The table lists the maximum zone-centre phonon frequency without LO shift, elastic constant C12 and formation energy of 12 crystals that contain silicon. All values were calculated with PET-OMat-S+D3(BJ) in UPET 0.3.1.

```
crystal	max. phonon at Γ, no LO shift (cm⁻¹)	C12 (GPa)	formation energy (eV/atom)
Si6GeSn5 (P3m1)	431.8	26.37	0.137
SiSeS (P3m1)	513.0	42.45	-0.505
Si7SnC8 (P3m1)	920.2	95.70	-0.102
Si7SnC8 (R3m)	933.5	99.35	-0.105
Mg2SiSnN4 (I-4)	767.7	100.99	-0.898
Zr3Si3N8 (P-6)	942.9	114.98	-1.209
HfPtSi (half-Heusler)	269.2	125.93	-1.000
VCoSi (half-Heusler)	373.9	127.93	-0.558
Hf3Si3N8 (P-6)	957.8	138.95	-1.275
Si3Ge3N8 (P-6)	979.1	157.16	-0.730
Ti3Si3N8 (P-6)	954.7	158.13	-1.229
Si5CN8 (I-4)	992.5	232.16	-0.815
```

There is a trend. A higher formation energy tends to go with a lower elastic constant C12. Si3Ge3N8 has a higher formation energy than Zr3Si3N8 (-0.730 eV/atom against -1.209 eV/atom). Yet its elastic constant C12 is higher: 157.16 GPa against 114.98 GPa. The tendency fails for VCoSi and Mg2SiSnN4 too. For VCoSi, the formation energy is -0.558 eV/atom. For Mg2SiSnN4, it is -0.898 eV/atom. So VCoSi has the higher formation energy. But the elastic constant C12 of VCoSi is 127.93 GPa, and that of Mg2SiSnN4 is 100.99 GPa. The elastic constant C12 of VCoSi is therefore higher. Going down the group in Ti3Si3N8 158.13 GPa, Zr3Si3N8 114.98 GPa, Hf3Si3N8 138.95 GPa, the elastic constant C12 does not follow a single trend. Of all the crystals, Si5CN8 has the highest elastic constant C12. It is 232.16 GPa. At the other end stands Si6GeSn5, with 26.37 GPa.